## Band gaps for crystals that contain nitrogen

For 11 crystals that contain nitrogen we ran LDA calculations in ABINIT. The table shows the resulting band gaps. The geometries come from an earlier relaxation with PBEsol. The mean atomic mass in the table is not a calculated result. It follows directly from the formula. As a rule, LDA underestimates band gaps relative to measurement.

| crystal | structure | band gap (eV) | mean atomic mass (u) |
|---|---|---|---|
| Hf4TaC2N3 | R-3m | 0.0 | 96 |
| Hf2MoC2N | I4mm | 0.0 | 82 |
| NbWCN | P3m1 | 0.0 | 76 |
| NbMoN2 | P3m1 | 0.0 | 54 |
| AlGa2In2N5 | R-3m | 0.8 | 47 |
| Zr3Ge3N8 | R-3m | 1.1 | 43 |
| Sc2GaN3 | I4/mmm | 0.3 | 34 |
| Al5GaN6 | P31m | 3.8 | 24 |
| CaMg2N2 | P-3m1 | 2.2 | 23 |
| NaN3 | R-3m | 3.9 | 16 |
| Li3BN2 | I4_1/amd | 3.2 | 10 |

The mean band gap is 0.0 eV for the 3 crystals that contain carbon and 1.9 eV for all others. If you compare pairs of crystals, the one with the larger band gap mostly has the lower mean atomic mass. An example that breaks the pattern: AlGa2In2N5 (band gap 0.8 eV, mean atomic mass 47 u) and Sc2GaN3 (band gap 0.3 eV, mean atomic mass 34 u). Although the band gap of AlGa2In2N5 is larger, its mean atomic mass is higher.